### Table of minimum direct gap, effective hole mass and effective electron mass for crystals that contain indium

The table below lists the minimum direct gap, effective hole mass and effective electron mass of 6 crystals that contain indium, all calculated with PW91 in VASP. Before these calculations, the structures had been relaxed with PBE.

```
crystal	minimum direct gap (eV)	hole mass (mₑ)	electron mass (mₑ)
Al2GaInSb4 (P-4m2)	0.30	0.06	0.026
Al2GaInN4 (P-4m2)	1.64	0.46	0.199
CsInSO (Pmm2)	0.50	1.21	0.292
Cs2InSbBrCl5 (I4mm)	0.94	0.13	0.245
In2Tl2IBr2Cl (P4mm)	1.54	0.43	0.200
Al3InO6 (Cm)	3.34	2.92	0.340
```

In most cases, a larger effective hole mass goes together with a larger minimum direct gap. Compared with In2Tl2IBr2Cl, CsInSO has a larger effective hole mass (1.21 mₑ vs. 0.43 mₑ) and still a smaller minimum direct gap (0.50 eV vs. 1.54 eV), contrary to the trend. The smallest minimum direct gap is found for Al2GaInSb4 (0.30 eV), the largest minimum direct gap for Al3InO6 (3.34 eV).